### Results for formation energy and volume per atom of crystals with the half-Heusler structure that contain germanium

In the table that follows, 7 crystals with the half-Heusler structure that contain germanium are listed together with their formation energy and volume per atom, as calculated with vdW-DF-cx in SIESTA. It should be borne in mind that the mean atomic mass is determined by the chemical formula alone and was not calculated.

| crystal | mean atomic mass (u) | formation energy (eV/atom) | volume per atom (Å³) |
|---|---|---|---|
| BaMgGe | 78.09 | -0.44 | 32.264 |
| SrMgGe | 61.52 | -0.51 | 28.714 |
| CaMgGe | 45.67 | -0.56 | 25.730 |
| LiInGe | 64.80 | -0.25 | 21.488 |
| LiAlGe | 35.52 | -0.31 | 18.267 |
| HfNiGe | 103.27 | -0.76 | 16.440 |
| CoSiGe | 53.22 | -0.25 | 13.938 |

The values of the volume per atom extend from 13.938 Å³, obtained for CoSiGe, up to 32.264 Å³, obtained for BaMgGe. The formation energy and the volume per atom do not appear to be related in any clear way for the crystals listed here.